# Computed volume per atom and density of crystals that contain titanium

This table collects calculated values of volume per atom and density for 17 crystals that contain titanium. The calculations used WC as implemented in SIESTA.

```
crystal	structure	volume per atom (Å³)	density (g/cm³)
HfTiCd2O6	R3	12.389	7.334
TiCd	P4/nmm	18.052	7.372
KLaTi2O6	Amm2	11.844	5.184
BaCaTi2O6	Fm-3m	12.060	5.083
Y2HfTiO7	Cm	15.303	5.092
TiPtSi	Pnma	14.654	10.238
ZrHf2TiO8	I-4	10.832	7.972
TiPt	CsCl type	15.540	12.981
Hf2TiSnO8	I-42m	10.925	8.253
TiMo	CsCl type	15.456	7.726
Zr3Ti4N7	C2/m	10.545	6.335
HfTiO4	P4/nbm	10.287	7.812
HfTiC2	C2/m	11.233	9.253
Ti2TaNbSi8	Pm	14.438	5.696
TiRu	CsCl type	14.284	8.657
Hf2TiC3	I4/mmm	11.624	10.497
Ti6O	P-31m	14.914	4.823
```

- The volume per atom does not follow the density in any evident way.
- The density of a crystal is its mean atomic mass divided by its volume per atom. With the mass in u and the volume in Å³, multiplying by 1.6605 gives the density in g/cm³.
- The density hardly separates TiMo (7.726 g/cm³) from HfTiO4 (7.812 g/cm³). The volume per atom does, with 15.456 Å³ against 10.287 Å³.
- Among these crystals, TiCd reaches the largest volume per atom. The crystal with the smallest volume per atom is HfTiO4.

Whether each of these crystals can actually be made is not settled by such calculations. Some are known only on paper.